This table contains 13 crystals of three elements. Their Young's modulus and elastic constant C12 were computed in VASP 6.6.1 with PBE.

| crystal | Young's modulus (GPa) | C12 (GPa) |
|---|---|---|
| Ca3Se2S (P-6m2) | 74.98 | 30.51 |
| ZnSiO3 (R-3) | 160.42 | 146.62 |
| MgZn3Se4 (Pm-3m) | 87.40 | 45.44 |
| Y4PTe3 (Pm-3m) | 83.47 | 17.52 |
| Cs2TaCl6 (Fm-3m) | 11.21 | 6.51 |
| NaCuBr2 (P4/mmm) | 32.98 | 24.06 |
| CsRbAu2 (Heusler) | 15.56 | 6.53 |
| Na3Ag2Cl5 (R-3m) | 23.34 | 24.28 |
| Rb3BrCl2 (P-6m2) | 16.29 | 9.99 |
| Ni2CuSb (Heusler) | 76.98 | 146.04 |
| Nb3MoN4 (Pm-3m) | 294.39 | 152.85 |
| Sn4Se3S (Pm-3m) | 72.68 | 14.89 |
| MgPbO3 (R3c) | 163.75 | 90.56 |

The Young's modulus ranges from 11.21 GPa for Cs2TaCl6 to 294.39 GPa for Nb3MoN4. Where the Young's modulus is higher, the elastic constant C12 is mostly higher too. An exception is found in MgZn3Se4 and Ni2CuSb: the Young's modulus of MgZn3Se4 is higher (87.40 GPa against 76.98 GPa), yet its elastic constant C12 is lower (45.44 GPa against 146.04 GPa). A deviation of the same kind is observed for Y4PTe3 relative to Ca3Se2S. The Young's modulus of Y4PTe3 is higher, at 83.47 GPa against 74.98 GPa, but a lower elastic constant C12 is obtained for it (17.52 GPa against 30.51 GPa). Among the crystals, 3 contain chlorine. Their mean Young's modulus is 16.95 GPa, against 106.26 GPa for the remainder.